The following table gives calculated values of Young's modulus, band gap and volume per atom for 11 crystals of space group I4_1/amd. All calculations used PBEsol and were run in VASP.

| crystal | Young's modulus (GPa) | band gap (eV) | volume per atom (Å³) |
|---|---|---|---|
| YPO4 | 167.50 | 6.0 | 11.9 |
| LaPO4 | 102.75 | 5.0 | 13.6 |
| ScPO4 | 217.86 | 4.7 | 10.5 |
| ZrTiO4 | 150.98 | 3.4 | 12.2 |
| NbBiO4 | 93.07 | 2.7 | 15.5 |
| GeO2 | 230.09 | 2.4 | 10.5 |
| YSbO4 | 121.52 | 2.3 | 14.6 |
| YInN2 | 245.72 | 1.3 | 13.5 |
| SiGe2 | 133.01 | 0.4 | 21.7 |
| Ge | 106.69 | 0.0 | 18.4 |
| LiAg | 54.68 | 0.0 | 15.5 |

At one end of the Young's modulus range stands YInN2 with 245.72 GPa. At the other end stands LiAg with 54.68 GPa. A higher Young's modulus mostly goes with a smaller volume per atom in this table. Compare SiGe2 and LaPO4: the Young's modulus is 133.01 GPa for SiGe2 and 102.75 GPa for LaPO4, so SiGe2 has the higher Young's modulus. Its volume per atom, however, is larger: 21.7 Å³ against 13.6 Å³. Consider ScPO4 217.86 GPa, YPO4 167.50 GPa, LaPO4 102.75 GPa. Only one element is exchanged, each time for the next one down the group, and the Young's modulus falls every time.